Calculated densities of crystals that contain tantalum

Below you will find 10 crystals that contain tantalum, together with their densities. These numbers were calculated using VASP and PBE. The mean atomic mass is fixed by the formula alone, so it does not depend on the calculations.

```
crystal	structure	density (g/cm³)	mean atomic mass (u)
Ta3Ag	P4/mmm	15.08	162.7
Ta3I2	R-3c	11.18	159.3
TiTa2	P4/mmm	12.04	136.6
TaGeI	P4/nmm	9.04	126.8
Ta3Si2	R-3m	11.35	119.8
BaTa3O2	P-4m2	10.57	118.7
Sr4Ta2O	P4mm	5.74	104.1
Sr3Sc4Ta	P-43m	3.91	78.0
Ta2SiOF2	P4/mmm	7.93	74.0
Ta2O5	Pmmm	7.95	63.1
```

- In most cases, a crystal whose density is higher also has a higher mean atomic mass.
- Not every pair follows this. The mean atomic mass of Ta2O5 (63.1 u) is lower than that of Sr4Ta2O (104.1 u), even though Ta2O5 has a higher density, 7.95 g/cm³ against 5.74 g/cm³.
- The volume per atom explains this result. For Sr4Ta2O it is 30.1 Å³, and for Ta2O5 it is 13.2 Å³. As density is mean atomic mass divided by volume per atom, the roomier packing of Sr4Ta2O makes it the less dense crystal, despite its heavier atoms.
- The density ranges from 3.91 g/cm³ for Sr3Sc4Ta up to 15.08 g/cm³ for Ta3Ag.